The table lists the change in volume per atom, maximum atomic spin moment, substitution energy and distance to the site's neighbours of 6 point defects in crystals that contain titanium, as calculated with PBEsol in the unnamed code.

```
crystal,crystal structure,defect,change in volume (%),max. spin moment of an atom (μB),substitution energy (eV),mean distance to neighbours (Å)
TiO2,I4_1/amd,"Gd-doped, cell of 30 atoms",4.983,6.7,2.4,2.1972
TiFe2BiO6,R3,"Co-doped, cell of 40 atoms",-0.281,3.5,0.6,2.1183
TiAg,P4/nmm,"Mn-doped, cell of 32 atoms",-0.867,3.0,1.0,2.8105
MgTi2O5,Cmcm,"Cu-doped, cell of 48 atoms",0.015,0.6,5.3,2.1067
La2Ti2O7,Cmc2_1,"In-doped, cell of 44 atoms",1.324,0.4,7.2,2.1086
Sr2Ti3O8,C2/m,"Ta-doped, cell of 26 atoms",1.702,0.2,1.1,2.0034
```

In general, the distance to the site's neighbours is larger where the maximum atomic spin moment is larger. One exception is given by Gd-doped TiO2 and Mn-doped TiAg, with values of maximum atomic spin moment of 6.7 μB and 3.0 μB and values of distance to the site's neighbours of 2.1972 Å and 2.8105 Å. Here the crystal with the larger maximum atomic spin moment, Gd-doped TiO2, has the smaller distance to the site's neighbours. The distance to the site's neighbours is largest for Mn-doped TiAg and smallest for Ta-doped Sr2Ti3O8, with values of 2.8105 Å and 2.0034 Å respectively. The defect energies refer to the pure elements as the source and sink of exchanged atoms. The defects are neutral.